This page collects the volume per atom, effective electron mass, lattice parameter c and effective hole mass of 7 crystals of space group R-3c, as calculated with LDA in CP2K 2026.2. The densities are from LDA, which usually gives slightly smaller volumes than measured and hence slightly higher densities.

| crystal | volume per atom (Å³) | electron mass (mₑ) | c (Å) | hole mass (mₑ) |
|---|---|---|---|---|
| ZnCO3 | 9.028 | 0.70 | 14.6387 | 1.6 |
| ScBS3 | 18.152 | 0.74 | 18.2061 | 0.5 |
| MgCO3 | 9.102 | 1.15 | 14.7219 | 3.1 |
| Ga2O3 | 9.570 | 0.23 | 13.3564 | 1.3 |
| CdCO3 | 11.136 | 0.60 | 15.8450 | 1.6 |
| InBO3 | 10.307 | 0.46 | 15.3072 | 1.5 |
| ScBSe3 | 21.234 | 0.69 | 19.0562 | 0.4 |

On the whole, crystals with a larger volume per atom also have a larger lattice parameter c, though the trend is not strict. This does not hold for Ga2O3 and ZnCO3. The volume per atom of Ga2O3 is larger (9.570 Å³ against 9.028 Å³), but its lattice parameter c of 13.3564 Å is smaller than the 14.6387 Å of ZnCO3. The mean lattice parameter c is 17.5232 Å for the 3 crystals that contain boron and 14.6405 Å for all the others.